The volume per atom and density of states near the Fermi level shown here for 17 crystals of two elements are calculated values. Quantum ESPRESSO was used, with optB88-vdW as the method.

```json
[
  {"crystal": "MgAu (CsCl type)", "volume per atom (Å³)": 17.86, "DOS within 0.2 eV of the Fermi level (states/eV per atom)": 0.3},
  {"crystal": "HgSe (rock salt)", "volume per atom (Å³)": 24.33, "DOS within 0.2 eV of the Fermi level (states/eV per atom)": 0.6},
  {"crystal": "CdAg (CsCl type)", "volume per atom (Å³)": 19.12, "DOS within 0.2 eV of the Fermi level (states/eV per atom)": 0.3},
  {"crystal": "AgMo (Cmmm)", "volume per atom (Å³)": 16.38, "DOS within 0.2 eV of the Fermi level (states/eV per atom)": 0.7},
  {"crystal": "WN (rock salt)", "volume per atom (Å³)": 10.37, "DOS within 0.2 eV of the Fermi level (states/eV per atom)": 0.7},
  {"crystal": "MgSc (CsCl type)", "volume per atom (Å³)": 22.79, "DOS within 0.2 eV of the Fermi level (states/eV per atom)": 1.3},
  {"crystal": "WSi2 (P6/mmm)", "volume per atom (Å³)": 14.39, "DOS within 0.2 eV of the Fermi level (states/eV per atom)": 0.4},
  {"crystal": "WN (WC type)", "volume per atom (Å³)": 10.38, "DOS within 0.2 eV of the Fermi level (states/eV per atom)": 0.5},
  {"crystal": "WN (NiAs type)", "volume per atom (Å³)": 10.24, "DOS within 0.2 eV of the Fermi level (states/eV per atom)": 0.4},
  {"crystal": "MoAs (NiAs type)", "volume per atom (Å³)": 16.38, "DOS within 0.2 eV of the Fermi level (states/eV per atom)": 0.5},
  {"crystal": "CoSe (NiAs type)", "volume per atom (Å³)": 14.71, "DOS within 0.2 eV of the Fermi level (states/eV per atom)": 1.0},
  {"crystal": "MoN (NiAs type)", "volume per atom (Å³)": 10.13, "DOS within 0.2 eV of the Fermi level (states/eV per atom)": 0.5},
  {"crystal": "MgAg (CsCl type)", "volume per atom (Å³)": 18.24, "DOS within 0.2 eV of the Fermi level (states/eV per atom)": 0.3},
  {"crystal": "CuSe (P4_2/mmc)", "volume per atom (Å³)": 21.29, "DOS within 0.2 eV of the Fermi level (states/eV per atom)": 0.4},
  {"crystal": "HfN (rock salt)", "volume per atom (Å³)": 11.63, "DOS within 0.2 eV of the Fermi level (states/eV per atom)": 0.3},
  {"crystal": "MgPd (CsCl type)", "volume per atom (Å³)": 15.97, "DOS within 0.2 eV of the Fermi level (states/eV per atom)": 0.4},
  {"crystal": "NbAg (Cmmm)", "volume per atom (Å³)": 17.60, "DOS within 0.2 eV of the Fermi level (states/eV per atom)": 0.8}
]
```

The volume per atom of HgSe, 24.33 Å³, is the largest value in the table. At the other end, 10.13 Å³ is obtained for MoN. Between density of states near the Fermi level and volume per atom, no clear connection can be made out for these crystals.